# Calculated basal-plane product of resistivity and mean free path, basal-plane Drude plasma energy and formation energy for crystals of three elements

Here are basal-plane product of resistivity and mean free path, basal-plane Drude plasma energy and formation energy for 9 crystals of three elements. None of these are measured. They were calculated with r2SCAN in the unnamed plane-wave code.

```
crystal	basal-plane product of resistivity and mean free path (×10⁻¹⁶ Ω m²)	basal-plane Drude plasma energy (eV)	formation energy (eV/atom)
In2Ni2Au (P3m1)	8.53	6.334	-0.17
In2SbP (R-3m)	11.51	6.423	-0.06
TiTaSi (P4/nmm)	12.05	4.783	-0.55
ZrCu2Si2 (I4/mmm)	30.07	2.969	-0.50
Mo2SiC (P-6m2)	19.36	3.475	-0.10
Al3CuAg (P3m1)	13.72	6.168	-0.05
LaIrSi3 (I4mm)	19.83	4.045	-0.89
HfW2C3 (P-3m1)	8.69	5.786	-0.27
AgAuSn2 (P-3m1)	9.98	7.609	-0.05
```

Group the crystals. 4 of them contain silicon, with a mean formation energy of -0.51 eV/atom. The others give a mean of -0.12 eV/atom. There is a tendency here. A higher basal-plane Drude plasma energy mostly means a higher formation energy. The tendency does not hold for TiTaSi and Mo2SiC. The basal-plane Drude plasma energy is 4.783 eV for TiTaSi and 3.475 eV for Mo2SiC. The formation energy is -0.55 eV/atom for TiTaSi and -0.10 eV/atom for Mo2SiC, so lower for TiTaSi.